**Crystals that contain tungsten compared by formation energy and volume per atom**

We calculated the formation energy and volume per atom of 9 crystals that contain tungsten with MS2 in GPAW, and the table summarizes the results.

```
crystal          formation energy (eV/atom)  volume per atom (Å³)
Na2TiWO6 (R3)                       -2.4287                  11.3
NaTiAgWO6 (R3)                      -2.0719                  11.4
TiAg2WO6 (R3)                       -1.7155                  11.6
TiAl2W (Cmmm)                       -0.1946                  15.4
TaW (Cmmm)                          -0.0592                  16.4
WMo (CsCl type)                     -0.0146                  15.5
FeW (CsCl type)                      0.0935                  13.4
WS (WC type)                         0.2172                  14.2
TaW (R-3m)                           0.3549                  17.0
```

Crystals with a higher formation energy mostly have a larger volume per atom as well, though this is a tendency and not a strict rule. The trend does not hold for WS and TaW (Cmmm). The formation energy is 0.2172 eV/atom for WS and -0.0592 eV/atom for TaW (Cmmm), while the volume per atom is 14.2 Å³ and 16.4 Å³ respectively, so the volume per atom of WS is smaller. Looking at the volume per atom column, the largest value is 17.0 Å³ for TaW (R-3m) and the smallest is 11.3 Å³ for Na2TiWO6. Whether all of these crystals can be made is not something these calculations show, and some of them exist only on paper.